We calculated the maximum atomic spin moment, change in volume per atom and distance to the site's neighbours of 12 point defects in crystals that contain oxygen with r2SCAN. The calculations were run in VASP, and the results are collected in the table below.

| crystal | crystal structure | defect | max. spin moment of an atom (μB) | change in volume (%) | mean distance to neighbours (Å) |
|---|---|---|---|---|---|
| Mg2ZnO3 | I4/mmm | 25% Li, +1.6% biaxial strain in the (001) plane | 0.207 | −1.84 | 2.1394 |
| VPbO3 | P4mm | 8.33% N | 1.005 | −1.60 | 1.6316 |
| LiLa2FeO6 | R-3 | Co-doped, cell of 40 atoms | 2.539 | −0.23 | 1.8416 |
| BiFeO3 | R3c | Mn-doped, cell of 30 atoms | 3.973 | −0.03 | 2.0141 |
| MgZn4O5 | Cm | 6.67% N | 0.349 | 0.00 | 1.9460 |
| NaReO4 | I4_1/a | 6.25% N | 0.523 | 0.39 | 1.7988 |
| MgZn3O4 | Pmc2_1 | 6.25% N | 0.536 | 0.66 | 2.0024 |
| Na3In2CoO6 | C2/m | 16.7% N | 0.454 | 1.45 | 1.8225 |
| CoPtO2 | R-3m | 25% Cu | 0.775 | 1.61 | 1.9705 |
| WMoO6 | P4mm | 16.7% N | 0.490 | 1.90 | 1.7994 |
| SrO | rock salt | Si-doped, cell of 32 atoms | 0.488 | 5.47 | 2.8519 |
| VO2 | P4_2/mnm | 25% W | 1.683 | 6.30 | 1.9308 |

For these crystals the maximum atomic spin moment and the distance to the site's neighbours appear unrelated, at least in any way that is clear from the table. The largest maximum atomic spin moment in the table belongs to Mn-doped BiFeO3 (3.973 μB). The smallest maximum atomic spin moment belongs to Mg2ZnO3 with 25% Li (0.207 μB). Although the maximum atomic spin moment of WMoO6 with 16.7% N (0.490 μB) is close to that of Si-doped SrO (0.488 μB), their distances to the site's neighbours are well apart, at 1.7994 Å and 2.8519 Å.